The table lists the surface energy, ionisation energy, band gap and electron affinity of 11 films with (11-20) faces. All values were calculated with PBE in VASP.

\begin{tabular}{lrrrrrr}
\hline
crystal & crystal structure & film & surface energy (J/m²) & ionisation energy (eV) & band gap (eV) & electron affinity (eV) \\
\hline
K2Sn2SbAs(11-20) & P3m1 & 6.5 Å & 0.3 & 3.34 & 0.543 & 2.8 \\
Na6BiSb(11-20) & P-6m2 & 10.9 Å & 0.3 & 3.41 & 0.277 & 3.1 \\
Ga3SbAs2(11-20) & P3m1 & 8.4 Å & 0.5 & 4.78 & 0.854 & 3.9 \\
Ge2SnTeSe2(11-20) & P3m1 & 4.1 Å & 0.2 & 4.89 & 1.018 & 3.9 \\
Ga2SiTe(11-20) & P3m1 & 4.1 Å & 0.4 & 5.22 & 1.425 & 3.8 \\
CuAuI2(11-20) & P3m1 & 8.9 Å & -0.1 & 5.26 & 1.886 & 3.4 \\
Al4GaAs5(11-20) & R3m & 8.1 Å & 0.7 & 5.28 & 1.134 & 4.1 \\
Mg2ZnHgTe4(11-20) & R3m & 11.4 Å & 0.2 & 5.33 & 1.357 & 4.0 \\
ZnCdHgS3(11-20) & P3m1 & 6.1 Å & 0.3 & 5.86 & 1.555 & 4.3 \\
Mg2ZnCdS4(11-20) & P3m1 & 6.0 Å & 0.5 & 6.17 & 2.636 & 3.5 \\
ZnSnO3(11-20) & R3c & 5.4 Å & 1.1 & 6.76 & 1.148 & 5.6 \\
\hline
\end{tabular}

Among these crystals, the band gap of Mg2ZnCdS4(11-20) is largest, at 2.636 eV. The band gap of Na6BiSb(11-20) is smallest, at 0.277 eV. Sorting by ionisation energy roughly sorts by band gap too. Crystals with a higher ionisation energy mostly have a larger band gap. One exception is ZnSnO3(11-20). It has a higher ionisation energy than CuAuI2(11-20) (6.76 eV against 5.26 eV), but its band gap is smaller (1.148 eV against 1.886 eV). This also happens for Al4GaAs5(11-20) and Ga2SiTe(11-20). Al4GaAs5(11-20) has a higher ionisation energy than Ga2SiTe(11-20) (5.28 eV vs. 5.22 eV). Its band gap is still smaller than that of Ga2SiTe(11-20) (1.134 eV vs. 1.425 eV). 3 crystals in the table contain antimony. Their mean band gap is 0.558 eV, against 1.520 eV for the rest.